Calculated mean nearest-neighbour distance, formation energy and density of crystals of space group Cm that contain germanium

For 16 crystals of space group Cm that contain germanium, the mean nearest-neighbour distance, formation energy and density below were calculated with PBE in VASP 6.6.1.

| crystal | mean nearest-neighbour distance (Å) | formation energy (eV/atom) | density (g/cm³) |
|---|---|---|---|
| Li4SiGeS6 | 2.244 | −0.9855 | 2.181 |
| Si10GePb | 2.383 | 0.1231 | 3.514 |
| Si3GeSnC | 2.144 | 0.3807 | 4.123 |
| Si6Ge3Sn2C | 2.307 | 0.2643 | 4.150 |
| Si7Ge3Sn3C | 2.310 | 0.1972 | 4.160 |
| Mg2CuGeO4 | 2.029 | −1.6708 | 4.837 |
| GeSn3C6 | 1.778 | 0.7616 | 4.944 |
| ZrGe3O8 | 1.852 | −1.9392 | 4.956 |
| Ge6Sn3Te3Se2S4 | 2.701 | −0.2117 | 5.226 |
| MnGeSb2TeSe4 | 2.649 | −0.2011 | 5.537 |
| Ge2Sn2Te3S | 2.824 | −0.2091 | 5.758 |
| Ge2BiSb3Te8 | 2.989 | 0.0002 | 6.615 |
| Nb2MoSi4Ge2 | 2.673 | −0.3696 | 6.641 |
| Ta3Si4Ge2C5 | 2.028 | 0.1826 | 7.405 |
| W2MoSi5Ge | 2.610 | −0.3068 | 8.956 |
| W4Si5Ge3 | 2.624 | −0.1571 | 10.555 |

Sorting by density does not sort the crystals by formation energy in any clear way. With almost equal density, 4.944 g/cm³ for GeSn3C6 and 4.956 g/cm³ for ZrGe3O8, the two still differ clearly in formation energy, 0.7616 eV/atom against −1.9392 eV/atom. Those that contain carbon, 5 in all, average 0.3573 eV/atom in formation energy. The remaining crystals average −0.5389 eV/atom. The formation energy ranges from −1.9392 eV/atom for ZrGe3O8 to 0.7616 eV/atom for GeSn3C6.